Data memo: mean nearest-neighbour distance and density of crystals that contain indium

Calculations with MACE-MPA-0 in MACE gave the mean nearest-neighbour distance and density shown below for 16 crystals that contain indium.

```
crystal	mean nearest-neighbour distance (Å)	density (g/cm³)
In2NiSn (P3m1)	2.80	7.486
In3Ni5AgAu7 (Amm2)	2.68	13.324
InNi6Sn (P4/mmm)	2.63	9.365
GaIn5As6 (Pmm2)	2.62	5.266
AlIn5P6 (Cm)	2.52	4.256
Sc2GaInS6 (R3)	2.50	3.700
Al3InAs4 (Pm)	2.49	4.141
GaInAsP (P1)	2.47	4.808
Y3In2N5 (Immm)	2.38	6.675
AlIn2N3 (C2/c)	2.16	7.154
CrInF5 (Immm)	2.04	3.877
InNi2SbO6 (R3)	2.04	6.528
Sc2AlIn3N6 (P1)	2.03	5.186
ScAlIn2O6 (R3)	2.01	5.660
GaInO3 (R3c)	2.00	6.757
AlIn2Cu3O6 (P-3m1)	1.93	5.800
```

The mean nearest-neighbour distance ranges from 1.93 Å for AlIn2Cu3O6 to 2.80 Å for In2NiSn. The data give no clear link between the density and the mean nearest-neighbour distance.

Calculations of this kind say nothing about whether each crystal can be made, and some of these crystals exist only on paper.